I ran PBEsol calculations in FLEUR MaX-R8.1 for 9 crystals of four elements, and the table gives the resulting maximum atomic spin moments. Unlike the other columns, the mean atomic mass is taken from the formula rather than from any calculation.

| crystal | max. spin moment of an atom (μB) | mean atomic mass (u) |
|---|---|---|
| EuCdHgPd (F-43m) | 6.7 | 142.8 |
| MnPb2TeSe2 (P3m1) | 4.3 | 125.8 |
| MnZnCd2Te4 (Cm) | 4.3 | 106.9 |
| MnCo2Ni4Pt (Pmm2) | 2.7 | 75.3 |
| YFeNi3Pt (P-6m2) | 2.6 | 86.0 |
| CoNi2PdPt (Pm) | 1.9 | 95.6 |
| Ba2CoCuO6 (P-3m1) | 0.7 | 49.3 |
| Al4CoNiIr2 (P4/mmm) | 0.4 | 76.2 |
| Ni3Pt2RuSi6 (P4mm) | 0.4 | 69.7 |

- Crystals with a larger maximum atomic spin moment tend to have a higher mean atomic mass as well, although the trend is not strict.
- One departure from the trend: MnCo2Ni4Pt has a larger maximum atomic spin moment than CoNi2PdPt (2.7 μB versus 1.9 μB), while its mean atomic mass is lower (75.3 u versus 95.6 u).
- Of the crystals listed, 5 contain nickel. Their mean maximum atomic spin moment is 1.6 μB, while the others have a mean of 4.0 μB.